The table lists the calculated Young's modulus and minimum direct gap of 12 crystals that contain lutetium, obtained with PBEsol in the unnamed plane-wave code.

| crystal | structure | Young's modulus (GPa) | minimum direct gap (eV) |
|---|---|---|---|
| Lu3InN4 | I4/mmm | 313 | 0.59 |
| Lu3Si5N9O | Pbcm | 276 | 3.14 |
| LuTaSi2O8 | I-4m2 | 270 | 3.74 |
| Lu2Sn2O7 | Fd-3m | 251 | 2.71 |
| LaLuZr2O7 | Imma | 229 | 3.01 |
| LuYTa2O8 | C2 | 201 | 4.15 |
| LuScSi2O7 | C2 | 178 | 4.81 |
| LaLuAl2O6 | P-3m1 | 178 | 3.65 |
| Lu2CdSiO6 | R-3 | 147 | 3.65 |
| LuBi2ClO4 | P4/mmm | 107 | 1.48 |
| Lu2Sn2O7 | C2/m | 100 | 2.63 |
| Lu4S5O | C2 | 82 | 2.36 |

The Young's modulus of these crystals shows no clear dependence on their minimum direct gap. Among these crystals the Young's modulus is highest for Lu3InN4 (313 GPa) and lowest for Lu4S5O (82 GPa).